Below are the ionisation energy and band gap of 13 films with (110) faces that contain nitrogen. All values come from HSE06@PBE calculations run in GPAW. These results rest on structures relaxed earlier with PBEsol.

| crystal | crystal structure | film | ionisation energy (eV) | band gap (eV) |
|---|---|---|---|---|
| In2PN(110) | – | 8 Å, N at the surface | 5.360 | 0.28 |
| GaIn2N3(110) | – | 11 Å, Ga at the surface | 6.280 | 0.93 |
| InAlN2(110) | P4/mmm | 4.4 Å | 4.464 | 1.11 |
| Ga2InN3(110) | – | 10 Å, In at the surface | 5.475 | 1.16 |
| BC2N(110) | P222_1 | 10.2 Å | 5.989 | 1.22 |
| Al5In2N7(110) | – | 11 Å, In at the surface | 5.345 | 1.40 |
| Al5B2N7(110) | – | 11 Å, B at the surface | 7.350 | 2.55 |
| GaN(110) | zinc blende | 7.9 Å | 6.627 | 2.76 |
| Si4PN3O2(110) | – | 9 Å, P at the surface | 6.409 | 2.92 |
| Mg2HgSi3N6(110) | – | 10 Å, Hg at the surface | 6.457 | 3.36 |
| BN(110) | zinc blende | 6.4 Å | 7.527 | 3.74 |
| Li4PC2N3(110) | Amm2 | 4.0 Å | 5.487 | 4.08 |
| Si2N2O(110) | – | 9 Å, N at the surface | 7.693 | 5.16 |

- Ranked by ionisation energy, Si2N2O(110) stands at the top with 7.693 eV and InAlN2(110) at the bottom with 4.464 eV.
- As a rule, a higher ionisation energy goes along with a larger band gap in this table.
- For Al5B2N7(110) and Li4PC2N3(110), things go the other way: Al5B2N7(110) leads in ionisation energy with 7.350 eV against 5.487 eV, but its band gap is smaller, at 2.55 eV compared with 4.08 eV.
- GaIn2N3(110) and Al5In2N7(110) also go against the tendency. Although the ionisation energy of GaIn2N3(110) is higher (6.280 eV against 5.345 eV), its band gap of 0.93 eV is smaller than the 1.40 eV found for Al5In2N7(110).
- Similar ionisation energies do not mean similar band gaps, as Ga2InN3(110) and Li4PC2N3(110) show with 5.475 eV and 5.487 eV against 1.16 eV and 4.08 eV.